This memo covers 9 crystals that contain gold. For each one the table gives mean nearest-neighbour distance, density and net spin moment per atom, as calculated with LDA in VASP.

```
crystal     structure  mean nearest-neighbour distance (Å)  density (g/cm³)  net moment per atom (μB)
Mn2FeAuO4        Pmmm                               1.9812            8.557                      1.29
CrAuO2           C2/m                               1.9855           10.453                      0.00
Zn2Co4AgAu     P2_1/m                               2.4918           11.315                      0.66
Zn2Co4AgAu       P2/m                               2.4922           11.313                      0.66
LiCdCo4Au2       Pmmm                               2.5075           11.814                      0.75
Fe3Ni2Au3        P2/m                               2.5219           14.038                      1.10
Fe3Ni3Au2        P2/m                               2.5345           12.592                      1.18
Fe3Au5           P2/m                               2.6438           16.085                      1.04
CoAu6Si        P4/mmm                               2.7727           16.762                      0.00
```

In most cases a larger mean nearest-neighbour distance goes along with a higher density. Zn2Co4AgAu (P2/m) and Zn2Co4AgAu (P2_1/m) are a case where it does not hold. Zn2Co4AgAu (P2/m) has 2.4922 Å for mean nearest-neighbour distance and Zn2Co4AgAu (P2_1/m) has 2.4918 Å, yet the density of Zn2Co4AgAu (P2/m) is lower, at 11.313 g/cm³ against 11.315 g/cm³. For density, the range runs from 8.557 g/cm³ for Mn2FeAuO4 up to 16.762 g/cm³ for CoAu6Si.